# Crystals of space group Pmmm that contain palladium, calculated Fermi velocity, density of states near the Fermi level, degree of spin polarisation near the Fermi level and maximum atomic spin moment

Table lists 14 crystals of space group Pmmm that contain palladium with Fermi velocity, density of states near the Fermi level, degree of spin polarisation near the Fermi level and maximum atomic spin moment, calculated with r2SCAN in VASP. Structures relaxed beforehand with PBEsol.

```
crystal   mean Fermi velocity (×10⁵ m/s)  DOS within 0.2 eV of the Fermi level (states/eV per atom)  degree of spin polarisation (%)  max. spin moment of an atom (μB)
FeCoPdPt                           5.101                                                      0.429                            30.24                              3.28
MnNiPdPt                           4.740                                                      0.579                            21.07                              3.91
FeNiPdPt                           4.170                                                      0.601                            58.69                              3.40
FeCoPd2                            4.113                                                      0.669                            60.95                              3.22
FePd2Pt                            3.931                                                      0.737                            48.44                              3.37
FeCoAuPd                           3.904                                                      0.573                            64.63                              3.28
AlFePdRh                           3.811                                                      0.594                            45.52                              3.20
CoPdPtRu                           3.691                                                      0.850                            15.51                              2.18
Co3Pd                              3.545                                                      0.840                            69.07                              2.00
CoNiPdPt                           3.523                                                      0.941                            69.81                              2.22
Co2NiPd                            3.370                                                      0.833                            70.05                              2.00
FeCo2Pd                            3.209                                                      0.855                            68.16                              2.87
CoNiPd2                            3.198                                                      0.985                            72.75                              2.15
Fe2PdRu                            3.141                                                      1.014                            11.12                              2.86
```

Mean maximum atomic spin moment: 3.19 μB for the 8 crystals that contain iron, 2.41 μB for the others. Where the Fermi velocity is higher, the maximum atomic spin moment is mostly larger too. Exception: Co3Pd has the higher Fermi velocity (3.545 ×10⁵ m/s vs 3.141 ×10⁵ m/s for Fe2PdRu), but its maximum atomic spin moment is smaller (2.00 μB vs 2.86 μB).